A table of band gap and effective electron mass for crystals that contain bromine

Here we have 7 crystals that contain bromine. For each one the table gives the band gap and effective electron mass. These are calculated values, from PBE+D3(BJ) runs in VASP.

```
crystal     structure  band gap (eV)  electron mass (mₑ)
Mg2IBr3          P3m1          3.028                0.29
RbAlPBr            Cc          2.075                0.30
As2SeSBrCl         Pm          1.231                0.38
Nb2Br5Cl3          Cm          0.800                1.91
LiInPBr           R3m          0.797                0.42
Nb2Br7Cl           Cm          0.787                1.73
MoAsBr            R3m          0.420                0.45
```

A rough rule holds in this set. A larger effective electron mass tends to come with a smaller band gap. Treat it as a tendency only. Here is a case that breaks the rule. Nb2Br5Cl3 has an effective electron mass of 1.91 mₑ, MoAsBr one of 0.45 mₑ. So the effective electron mass is larger for Nb2Br5Cl3. Its band gap is 0.800 eV, though, and that is larger than 0.420 eV for MoAsBr. In this set, Mg2IBr3 has the largest band gap: 3.028 eV. MoAsBr lies at the other end, with 0.420 eV.

PBE+D3(BJ) usually underestimates band gaps compared with measurement.